Listed below are the maximum gap near the Fermi level, substitution energy, change in volume per atom and distance to the site's neighbours of 10 chlorine-doped crystals that contain selenium, each computed at the PBE+D3(BJ) level with VASP.

```
crystal	crystal structure	defect	max. gap near the Fermi level (eV)	substitution energy (eV)	change in volume (%)	mean distance to neighbours (Å)
Sb4Se3S3	Pm	Cl-doped, cell of 40 atoms	0.845	-0.002	0.33	2.8722
Sn5Se9S	P3m1	Cl-doped, cell of 45 atoms	0.282	-0.699	0.36	2.8143
SnSeS	P3m1	Cl-doped, cell of 27 atoms	0.730	-0.408	0.85	2.8048
HfSe2	CdI2 type	Cl-doped, −0.75% biaxial strain in the (0001) plane, cell of 27 atoms	0.349	-0.623	0.16	2.6738
W4Se3S5	P3m1	Cl-doped, cell of 36 atoms	0.351	1.667	0.11	2.5393
WSeS	P-6m2	Cl-doped, cell of 24 atoms	0.547	1.679	0.30	2.5375
W4SeS7	P3m1	Cl-doped, cell of 48 atoms	0.291	1.679	0.02	2.5263
WSe2	P6_3/mmc	Cl-doped, +4.5% biaxial strain in the (0001) plane, cell of 24 atoms	0.403	1.062	-0.44	2.5139
MoSe2	P6_3/mmc	Cl-doped, cell of 24 atoms	0.569	0.727	-0.99	2.4950
MoSeS	P-6m2	Cl-doped, cell of 36 atoms	0.257	0.760	-0.54	2.4842
```

Among these crystals, the distance to the site's neighbours reached its maximum of 2.8722 Å for Cl-doped Sb4Se3S3 and its minimum of 2.4842 Å for Cl-doped MoSeS. In most cases, a larger change in volume per atom was accompanied by a larger distance to the site's neighbours. Compared with Cl-doped Sb4Se3S3, Cl-doped SnSeS had a larger change in volume per atom (0.85 % against 0.33 %) but a smaller distance to the site's neighbours (2.8048 Å against 2.8722 Å), contrary to the trend. Averaged over the 4 crystals that contain tungsten, the distance to the site's neighbours was 2.5293 Å, whereas the average over the rest was 2.6907 Å. Defect energies were calculated for neutral defects, with atoms exchanged with the pure elements.